Each row gives the calculated density of states near the Fermi level and maximum atomic spin moment of one of 10 point defects in crystals that contain oxygen (PBE, VASP).

| crystal | crystal structure | defect | DOS within 0.4 eV of the Fermi level (states/eV per atom) | max. spin moment of an atom (μB) |
|---|---|---|---|---|
| TiVO4 | Cmmm | Ti vacancy, +1% biaxial strain in the (001) plane, cell of 23 atoms | 0.05 | 0.000 |
| InAg3O2 | R-3m | Ni-doped, cell of 24 atoms | 0.22 | 0.610 |
| Na2IrO3 | C2/m | 16.7% Bi | 0.43 | 0.628 |
| VO2 | P4_2/mnm | V vacancy, cell of 23 atoms | 0.31 | 0.972 |
| TaVO4 | Cmmm | V-on-Ta antisite, cell of 24 atoms | 0.47 | 1.661 |
| V2AlO4 | I4_1/amd | Mo-doped, cell of 28 atoms | 0.35 | 2.104 |
| Zn5CoO6 | Cm | O vacancy (site 2 of 6), cell of 35 atoms | 0.12 | 2.552 |
| Sr2Co2O5 | P4/mmm | 25% Mn | 0.49 | 3.455 |
| Fe2SiO4 | spinel | Ge-doped, cell of 28 atoms | 0.44 | 3.590 |
| CdFeO2 | R-3m | 7.14% N | 0.51 | 3.686 |

In most pairs of crystals, the one with the larger maximum atomic spin moment also has the higher density of states near the Fermi level. The trend fails for the O vacancy in Zn5CoO6 against Na2IrO3 with 16.7% Bi. With the larger maximum atomic spin moment (2.552 μB against 0.628 μB), the O vacancy in Zn5CoO6 has the lower density of states near the Fermi level (0.12 states/eV per atom against 0.43 states/eV per atom).